Calculations with PBEsol in GPAW were carried out for 6 crystals of space group R3. The table gives the resulting mean nearest-neighbour distance, effective electron mass and band gap.

| crystal | mean nearest-neighbour distance (Å) | electron mass (mₑ) | band gap (eV) |
|---|---|---|---|
| Lu2YScO6 | 2.1397 | 0.5 | 4.09 |
| ScGa3O6 | 1.9732 | 0.3 | 3.18 |
| HfTiCd2O6 | 2.0230 | 0.4 | 2.50 |
| HfCd2GeO6 | 1.9828 | 0.3 | 2.11 |
| MgZn5Te6 | 2.6363 | 0.1 | 1.31 |
| MgZn5O6 | 1.9694 | 0.2 | 1.10 |

There is a general tendency for the band gap to be larger in crystals whose effective electron mass is larger. HfTiCd2O6 and ScGa3O6 run against this tendency. HfTiCd2O6 has the larger effective electron mass of the two (0.4 mₑ against 0.3 mₑ), yet its band gap is smaller (2.50 eV against 3.18 eV). The band gap ranges from 1.10 eV for MgZn5O6 to 4.09 eV for Lu2YScO6.